We calculated the work function, maximum atomic spin moment and surface energy of 9 films with (11-20) faces with PBE as implemented in Quantum ESPRESSO, and the table that follows reports the values obtained.

| crystal | crystal structure | film | work function (eV) | max. spin moment of an atom (μB) | surface energy (J/m²) |
|---|---|---|---|---|---|
| CoRh(11-20) | R-3m | 4.0 Å | 4.353 | 2.09 | 2.235 |
| FeCo(11-20) | WC type | 5.0 Å | 4.195 | 2.87 | 2.094 |
| CoNiCu(11-20) | P3m1 | 3.8 Å | 4.417 | 1.97 | 2.075 |
| MgNiO2(11-20) | R-3m | 9.0 Å | 4.093 | 1.54 | 1.802 |
| CoPd(11-20) | R-3m | 4.0 Å | 4.632 | 2.09 | 1.776 |
| MnCoGe(11-20) | P6_3/mmc | 8.2 Å | 4.633 | 2.97 | 1.585 |
| NaFeO2(11-20) | R-3m | 4.6 Å | 3.322 | 2.88 | 0.713 |
| MnBi(11-20) | NiAs type | 4.3 Å | 4.151 | 3.58 | 0.564 |
| MnFeTe2(11-20) | P-3m1 | 4.1 Å | 4.948 | 4.08 | 0.272 |

On the whole, the maximum atomic spin moment is smaller where the surface energy is higher, even if not every pair of crystals follows this pattern. Not all crystals follow the trend, as CoRh(11-20) and MgNiO2(11-20) show. The surface energy is higher for CoRh(11-20) (2.235 J/m² versus 1.802 J/m²), but the maximum atomic spin moment of CoRh(11-20), 2.09 μB, is larger than that of MgNiO2(11-20), 1.54 μB. Splitting the table into the 3 crystals that contain manganese and the rest, we obtain mean maximum atomic spin moment values of 3.54 μB and 2.24 μB, respectively. At the upper end of the maximum atomic spin moment values stands MnFeTe2(11-20) with 4.08 μB, and at the lower end stands MgNiO2(11-20) with 1.54 μB.